Calculated change in volume per atom, density of states near the Fermi level and distance to the site's neighbours for point defects in crystals that contain oxygen

The values of change in volume per atom, density of states near the Fermi level and distance to the site's neighbours below were calculated, not measured. They cover 8 point defects in crystals that contain oxygen and were obtained with AM05 in SIESTA.

| crystal | crystal structure | defect | change in volume (%) | DOS within 0.4 eV of the Fermi level (states/eV per atom) | mean distance to neighbours (Å) |
|---|---|---|---|---|---|
| NaTi2O3 | P-3m1 | 16.7% F | 3.66 | 0.57 | 2.3621 |
| Ba2LiOsO6 | Fm-3m | 4.17% S | 3.42 | 0.49 | 2.2594 |
| BaNbO3 | P6_3/mmc | Cs-doped, cell of 30 atoms | 1.46 | 0.25 | 2.9841 |
| CoPtO2 | R-3m | 14.3% Ag | 1.03 | 0.33 | 2.1028 |
| Sr2CuO4 | I4/mmm | N-doped, cell of 35 atoms | 0.88 | 0.48 | 1.8315 |
| BaBiO3 | C2/m | 16.7% N | -1.42 | 0.24 | 2.1752 |
| TiNbO4 | Imm2 | 25% N | -1.43 | 0.00 | 1.9654 |
| RuO2 | rutile | 12.5% Co | -2.03 | 0.64 | 1.9162 |

Crystals with a larger distance to the site's neighbours mostly have a larger change in volume per atom as well. TiNbO4 with 25% N and N-doped Sr2CuO4 go against the tendency. The distance to the site's neighbours is larger for TiNbO4 with 25% N, at 1.9654 Å against 1.8315 Å. Its change in volume per atom is still smaller, at -1.43 % against 0.88 %. The change in volume per atom ranges from -2.03 % for RuO2 with 12.5% Co to 3.66 % for NaTi2O3 with 16.7% F.